Crystals of space group R-3c that contain fluorine compared by lattice parameter a and formation energy

Each row gives the calculated lattice parameter a and formation energy of one of 10 crystals of space group R-3c that contain fluorine (PBEsol, VASP).

<table>
<tr><th>crystal</th><th>a (Å)</th><th>formation energy (eV/atom)</th></tr>
<tr><td>KBe2BO3F2</td><td>4.432</td><td>-2.88</td></tr>
<tr><td>VF3</td><td>5.096</td><td>-2.87</td></tr>
<tr><td>CrF3</td><td>4.953</td><td>-2.61</td></tr>
<tr><td>GaF3</td><td>4.970</td><td>-2.63</td></tr>
<tr><td>Na2F3</td><td>5.970</td><td>-2.02</td></tr>
<tr><td>AlF3</td><td>4.945</td><td>-3.58</td></tr>
<tr><td>Cu2F3</td><td>5.242</td><td>-1.26</td></tr>
<tr><td>LiNbF3</td><td>5.699</td><td>-2.07</td></tr>
<tr><td>Ag2F3</td><td>5.586</td><td>-0.99</td></tr>
<tr><td>InF3</td><td>5.345</td><td>-2.50</td></tr>
</table>

The formation energy mostly rises with the lattice parameter a: a larger lattice parameter a tends to come with a higher formation energy. VF3 goes against this: its lattice parameter a is larger than that of CrF3 (5.096 Å against 4.953 Å), yet its formation energy is lower (-2.87 eV/atom against -2.61 eV/atom). Going down the group, the lattice parameter a rises throughout: AlF3 4.945 Å, GaF3 4.970 Å, InF3 5.345 Å. At the extremes of lattice parameter a stand Na2F3 with 5.970 Å and KBe2BO3F2 with 4.432 Å.